## Calculated defect formation energy, maximum shift of a host atom and maximum gap near the Fermi level for aluminium vacancies

The table below lists the defect formation energy, maximum shift of a host atom and maximum gap near the Fermi level of 11 aluminium vacancies, calculated with r2SCAN in VASP 6.6.1.

```
crystal,crystal structure,defect,defect formation energy (eV),max. shift of a host atom (Å),max. gap near the Fermi level (eV)
AlN,wurtzite,"Al vacancy, cell of 35 atoms",9.572,0.189,3.287
ZnAl2S4,spinel,"Al vacancy, cell of 27 atoms",6.940,0.205,2.464
AlInS3,R3c,"Al vacancy, cell of 29 atoms",6.397,0.238,2.019
ScAl2GaO6,R3,"Al vacancy (site 1 of 2), cell of 39 atoms",12.886,0.263,4.707
Al2O3,R-3,"Al vacancy (site 2 of 3), cell of 39 atoms",13.692,0.316,6.417
AlIn2N3,P3m1,"Al vacancy, cell of 23 atoms",7.925,0.387,0.537
Al4GaSb2As3,Imm2,"Al vacancy (next to 2 As and 2 Sb), cell of 29 atoms",3.231,0.445,0.542
Al5SbAs3P,Cm,"Al vacancy (next to 1 As, 1 P and 2 Sb), cell of 29 atoms",3.199,0.466,0.346
ScAlN2,R3m,"Al vacancy, cell of 27 atoms",8.476,0.468,1.782
AlGa2InAs4,Pm,"Al vacancy, cell of 31 atoms",3.960,0.502,0.483
Al6PN5,Cm,"Al vacancy (site 1 of 6), cell of 35 atoms",2.024,2.456,1.016
```

Maximum shift of a host atom and maximum gap near the Fermi level run roughly against each other: the crystals with a larger maximum shift of a host atom mostly have a smaller maximum gap near the Fermi level. An exception is found for the Al vacancy in Al2O3 and the Al vacancy in ZnAl2S4: the Al vacancy in Al2O3 has the larger maximum shift of a host atom of the two (0.316 Å against 0.205 Å), yet its maximum gap near the Fermi level is larger (6.417 eV against 2.464 eV). In terms of maximum shift of a host atom, the Al vacancy in Al6PN5 comes out on top with 2.456 Å, and the Al vacancy in AlN at the bottom with 0.189 Å. The defects are neutral, and their energies refer to atoms exchanged with the pure elements.